### Band gap, effective hole mass and effective electron mass of selected crystals of three elements

The table lists the band gap, effective hole mass and effective electron mass of 8 crystals of three elements, calculated with WC in FLEUR MaX-R8.1. Structural relaxation had been carried out beforehand with LDA.

```
crystal       structure  band gap (eV)  hole mass (mₑ)  electron mass (mₑ)
Na2Cd3Te4         P-43m            1.0           0.252               0.101
Na2Mg3Te4         P-43m            2.2           0.501               0.184
ZrGeO4             Pmmn            1.3           1.456               0.285
CsKO       half-Heusler            1.9           2.107               0.361
Sc4InN5            R-3m            0.4           0.382               0.369
Rb3ICl2           P-6m2            3.6           1.227               0.388
SiCO4              Cmmm            2.2           1.478               0.482
ZrTiO4            I-4m2            2.3           2.652               0.716
```

There is a general tendency for the effective electron mass to increase with the effective hole mass. Compare ZrGeO4 with Sc4InN5: the effective hole mass is 1.456 mₑ and 0.382 mₑ respectively, so ZrGeO4 has the larger effective hole mass, yet its effective electron mass is smaller (0.285 mₑ against 0.369 mₑ).